The table below gives the minimum optical phonon frequency, density and lattice parameter a of 7 crystals with the antifluorite structure, which I calculated with AM05 in SIESTA 5.4.2. Unlike the other columns, the mean atomic mass is fixed by the formula.

| crystal | min. optical phonon at Γ (cm⁻¹) | mean atomic mass (u) | density (g/cm³) | a (Å) |
|---|---|---|---|---|
| In2Ag | 111.77 | 112.5 | 7.835 | 6.5896 |
| In2Au | 121.51 | 142.2 | 10.111 | 6.5441 |
| Mg2Pb | 180.52 | 85.3 | 5.221 | 6.8784 |
| Mg2Sn | 192.67 | 55.8 | 3.579 | 6.7717 |
| Mg2Ge | 215.50 | 40.4 | 3.071 | 6.4009 |
| Al2Pt | 242.10 | 83.0 | 8.020 | 5.9084 |
| Mg2Si | 277.26 | 25.6 | 1.982 | 6.3576 |

Where the minimum optical phonon frequency is higher, the mean atomic mass tends to be lower. In2Au goes against this. Its minimum optical phonon frequency is higher than that of In2Ag (121.51 cm⁻¹ against 111.77 cm⁻¹), yet its mean atomic mass is higher (142.2 u against 112.5 u). The series Mg2Si 277.26 cm⁻¹, Mg2Ge 215.50 cm⁻¹, Mg2Sn 192.67 cm⁻¹, Mg2Pb 180.52 cm⁻¹ changes only one element, down the group, and the minimum optical phonon frequency decreases each time. Among the 4 entries that contain magnesium, the minimum optical phonon frequency averages 216.49 cm⁻¹. The remaining crystals average 158.46 cm⁻¹. The minimum optical phonon frequency is highest for Mg2Si and lowest for In2Ag.